**Point defects in crystals that contain oxygen compared by change in volume per atom and maximum atomic spin moment**

Here are 15 point defects in crystals that contain oxygen with their change in volume per atom and maximum atomic spin moment. Every value comes from a PBE calculation in VASP.

```
crystal  crystal structure                                          defect  change in volume (%)  max. spin moment of an atom (μB)
Zr3HfO8              I-42m                       Y-doped, cell of 24 atoms                  2.57                               0.1
MoO2              P4_2/mnm                      Ta-doped, cell of 24 atoms                  0.96                               1.9
NaCuO2                C2/m                                         16.7% F                  1.06                               0.3
CrAl3O6                 R3                      Cd-doped, cell of 40 atoms                  3.05                               2.7
Cr2SiO4               Fddd                      Ge-doped, cell of 28 atoms                  1.91                               3.2
ScAlO3                 R32                                         16.7% F                  3.82                               0.4
MnCdO2                R-3m                      Bi-doped, cell of 28 atoms                  4.70                               4.4
ZnSnO3                 R-3                                        12.5% Cu                 -0.17                               0.6
MgO2                  Pa-3                                        12.5% Cl                 13.77                               0.5
GeO2                    C2                      Ga-doped, cell of 24 atoms                  2.75                               0.2
WO3              ReO3 type                                         16.7% N                  2.10                               0.5
Si2N2O              Cmc2_1                       F-doped, cell of 30 atoms                  2.41                               0.2
TiSiO4                  C2  25% N, +0.5% biaxial strain in the (110) plane                  3.26                               0.5
Mg2CdO3              I-4m2                                          25% Cu                 -1.07                               0.6
ZrSiO4            I4_1/amd                      Cl-doped, cell of 36 atoms                  3.97                               0.3
```

Plot change in volume per atom against maximum atomic spin moment for this set and you get a scatter without an obvious trend. The maximum atomic spin moment spans from Y-doped Zr3HfO8, at 0.1 μB, to Bi-doped MnCdO2, at 4.4 μB.